## Calculated band gap on the k-point mesh and net spin moment per atom of crystals of three elements

For 19 crystals of three elements, the table gives the band gap on the k-point mesh and net spin moment per atom as calculated with r2SCAN in VASP. A relaxation with PBE+U provides the crystal structures for these calculations. A gap below 0.1 eV counts as zero. The mean atomic mass is not a calculated result. It follows from the formula.

```
crystal             mean atomic mass (u)  gap on the k-point mesh (eV)  net moment per atom (μB)
Ni5CuO8 (R-3m)                        35                          0.00                       0.1
Co2Bi3O7 (Cmc2_1)                     71                          0.00                       0.4
CrWO4 (Cmmm)                          50                          0.00                       0.7
Tl3NiF6 (Fm-3m)                       79                          0.00                       0.1
Mn2CdO5 (Cmcm)                        38                          0.00                       0.8
CoAuF3 (R-3c)                         63                          0.00                       0.6
CrReO4 (C2/m)                         50                          0.00                       0.5
CoSb2O4 (P4_2/mbc)                    52                          0.15                       0.0
CrSbF7 (P2_1/m)                       34                          0.60                       0.0
RbCrF5 (P1)                           33                          0.76                       0.0
VTl2F5 (Cmcm)                         69                          1.16                       0.0
K2Ni6O7 (P4_2/mnm)                    36                          1.21                       0.0
BeCo2O4 (spinel)                      27                          1.82                       0.0
K5MnF9 (Pmc2_1)                       28                          1.83                       0.2
KCr2F7 (Cmmm)                         28                          1.97                       0.0
Rb3FeF5 (P4/mbm)                      45                          2.18                       0.4
Li5VO5 (C2/c)                         15                          2.69                       0.0
K3Ni2F7 (I4/mmm)                      31                          3.27                       0.0
Li3Mn2F7 (C2/c)                       22                          3.83                       0.0
```

The table shows a tendency for mean atomic mass to fall where band gap on the k-point mesh rises. Compare VTl2F5 with Ni5CuO8: VTl2F5 has the larger band gap on the k-point mesh, 1.16 eV against 0.00 eV, while its mean atomic mass of 69 u is higher than the 35 u of Ni5CuO8. For the 4 crystals that contain potassium, the mean band gap on the k-point mesh is 2.07 eV. For all others it is 0.88 eV.